**Crystals that contain zirconium and their effective hole mass and formation energy**

Each row is one of 10 crystals that contain zirconium, and the columns give its effective hole mass and formation energy as calculated with PBEsol using CP2K.

| crystal | structure | hole mass (mₑ) | formation energy (eV/atom) |
|---|---|---|---|
| ZrHfPb2O6 | I4mm | 0.506 | -2.625 |
| Zr2HfPb3O9 | P3m1 | 0.718 | -2.571 |
| SrSc2ZrO6 | R32 | 0.839 | -3.338 |
| La4Zr2HfO12 | R-3 | 1.084 | -3.541 |
| La4ZrHf2O12 | R-3 | 1.095 | -3.573 |
| ZrHf2SnO8 | Pmm2 | 1.319 | -3.073 |
| Ba2SrZr3O9 | Pmm2 | 1.335 | -3.366 |
| Ca2ZrTiO6 | P4/mmm | 1.409 | -3.182 |
| SrZrCO | P3m1 | 1.548 | -1.439 |
| ZrNbNO3 | P2_1 | 1.734 | -2.671 |

Knowing the effective hole mass of a crystal here tells you little about its formation energy.